For 10 crystals of space group P3m1, the volume per atom and formation energy were calculated with r2SCAN using GPAW, and the results are given below.

| crystal | volume per atom (Å³) | formation energy (eV/atom) |
|---|---|---|
| Zn2CdSe3 | 24.5 | -0.7927 |
| CaCdH2Cl2O2 | 15.5 | -1.8011 |
| SiGe4Sn3 | 26.8 | 0.0790 |
| HfTiSi4C6 | 11.7 | -0.1927 |
| AlAuO2 | 12.9 | -1.4524 |
| Zr2HfPb3Se9 | 29.9 | -1.0338 |
| Cd4TeSe2S | 29.3 | -0.6980 |
| Y2MgAu2Sn | 23.7 | -0.7576 |
| CoNiPdSi6 | 13.8 | -0.3032 |
| ZnHg2Se3 | 27.2 | -0.4407 |

No clear relation between the volume per atom and the formation energy is seen in this table.